**Effective hole mass and effective electron mass for a set of crystals that contain scandium**

The table below gives the effective hole mass and effective electron mass of 9 crystals that contain scandium, calculated with PBEsol in GPAW.

```
crystal	hole mass (mₑ)	electron mass (mₑ)
Lu2ScTaO7 (Ama2)	1.673	1.141
LuScB2S6 (R-3)	0.564	0.936
ScAgO2 (P6_3/mmc)	1.435	0.587
Sc2AlInSe6 (R3)	0.735	0.545
Sc2SnPbO6 (R32)	3.111	1.655
Ba4Y2ScInSe10 (Cm)	0.459	0.419
La2ScAlO6 (P-6m2)	2.086	1.006
ScAl2InN4 (Imma)	0.552	0.311
LuScTaNbO8 (P2)	2.136	2.642
```

The effective electron mass and the effective hole mass tend to rise together: crystals with a larger effective electron mass mostly show a larger effective hole mass. An exception can be seen in Lu2ScTaO7, whose effective electron mass (1.141 mₑ) is larger than that of La2ScAlO6 (1.006 mₑ), while its effective hole mass (1.673 mₑ) is smaller than that of La2ScAlO6 (2.086 mₑ).

Please bear in mind that some of these crystals exist only on paper, and calculations of this kind cannot show whether all of them can be made.